## Crystals of space group Imm2: maximum zone-centre phonon frequency without LO shift and minimum optical phonon frequency

In this section I turn to 9 crystals of space group Imm2. Their maximum zone-centre phonon frequency without LO shift and minimum optical phonon frequency, as listed below, come from calculations with PET-OMat-S+D3(BJ) that I carried out in UPET.

| crystal | max. phonon at Γ, no LO shift (cm⁻¹) | min. optical phonon at Γ (cm⁻¹) |
|---|---|---|
| GdScAlN3 | 623.5 | -238.52 |
| YScAlN3 | 614.3 | -216.38 |
| YScGaN3 | 584.8 | -161.25 |
| B4PN3 | 1489.8 | -130.43 |
| Cd5TeSeS3 | 270.2 | 25.64 |
| VReMo2S8 | 464.0 | 29.65 |
| AlIn2Sb3 | 300.5 | 38.89 |
| Zn2BeSe2S | 534.3 | 64.57 |
| AlB2AsP2 | 711.2 | 130.62 |

The maximum zone-centre phonon frequency without LO shift gives little indication of the minimum optical phonon frequency here. The two do not appear to be related in any clear way. The phonon frequencies in the table include negative values where the computed frequency is imaginary. I read each of these as a sign that the structure is not stable in this form.